Calculated bulk modulus, static permittivity and effective electron mass for crystals of space group Cc

Scope: 7 crystals of space group Cc. Quantities: bulk modulus, static permittivity and effective electron mass. All were calculated with PBEsol in the unnamed code.

```
crystal    bulk modulus (GPa)  static relative permittivity  electron mass (mₑ)
In2SeS2                    21                          13.0               0.165
Ge2SiN4                   216                          11.1               0.300
AlGaInN3                  174                          10.9               0.182
ZnBeCdTe3                  50                          10.9               0.118
GaInTeS2                   21                           9.8               0.220
AlGaTeS2                   28                           9.1               0.362
NaH3SeO5                   25                           5.7               0.661
```

The static permittivity ranges from 5.7 for NaH3SeO5 to 13.0 for In2SeS2. The trend is negative. Crystals whose effective electron mass is larger usually show a lower static permittivity. Ge2SiN4 and AlGaInN3 go against this. Ge2SiN4 has the larger effective electron mass (0.300 mₑ against 0.182 mₑ), yet its static permittivity is higher: 11.1 against 10.9.